In the table that follows, each of 7 point defects in crystals that contain silicon is listed with its defect formation energy and maximum gap near the Fermi level, as calculated in GPAW with PBEsol.

```
crystal,crystal structure,defect,defect formation energy (eV),max. gap near the Fermi level (eV)
Si7Ge3,Imm2,"Si-on-Ge antisite (site 1 of 2), cell of 30 atoms",0.01,0.5
Hf2SiSnO8,Immm,"O vacancy (next to 2 Hf and 1 Sn), cell of 35 atoms",4.38,1.8
Si,P6_3/mmc,"Li interstitial, cell of 37 atoms",0.07,0.3
Mg2SiGeO6,Cm,"O vacancy (site 6 of 6), cell of 29 atoms",5.61,2.1
SiGe2Sn3N8,Pm,"Sn interstitial, cell of 29 atoms",2.21,1.1
MgAg2SiS4,I-4,"Si-on-S antisite, cell of 32 atoms",3.57,0.4
HfSiGe2O8,Cmmm,"O vacancy (next to 2 Ge and 1 Si), cell of 23 atoms",4.24,1.2
```

The maximum gap near the Fermi level ranges from 0.3 eV for the Li interstitial in Si up to 2.1 eV for the O vacancy in Mg2SiGeO6. As a rule, though not without exceptions, a larger maximum gap near the Fermi level goes together with a higher defect formation energy in this table. One exception is the Si-on-Ge antisite in Si7Ge3 compared with the Li interstitial in Si. Its maximum gap near the Fermi level of 0.5 eV exceeds the 0.3 eV of the Li interstitial in Si, while its defect formation energy of 0.01 eV is lower than the 0.07 eV of the Li interstitial in Si. For the 3 crystals that contain oxygen, the maximum gap near the Fermi level averages 1.7 eV, whereas the remaining crystals have a mean of 0.6 eV.